Lattice parameter a and minimum optical phonon frequency of crystals of space group P-6m2 that contain nitrogen

This table reports calculated lattice parameter a and minimum optical phonon frequency for 8 crystals of space group P-6m2 that contain nitrogen. The calculations were made with SevenNet-l3i5 in SevenNet 0.13.0. The mean atomic mass follows directly from the formula and does not depend on the calculations.

```
crystal   mean atomic mass (u)  a (Å)  min. optical phonon at Γ (cm⁻¹)
SrTiN2                      41  3.932                             -580
HfCrN2                      65  3.041                             -101
Nb2CrN3                     47  3.003                              -82
CrW2N3                      77  2.859                              -56
Ta2Nb3N5                    71  2.964                               86
ZrNbN2                      53  3.109                              152
HfTiN2                      64  3.052                              164
HfVN2                       64  3.017                              166
```

Sorting the crystals by mean atomic mass does not bring their minimum optical phonon frequencies into any recognizable pattern. Negative entries in this table of phonon frequencies denote imaginary frequencies, and they show that the structure is not stable as given.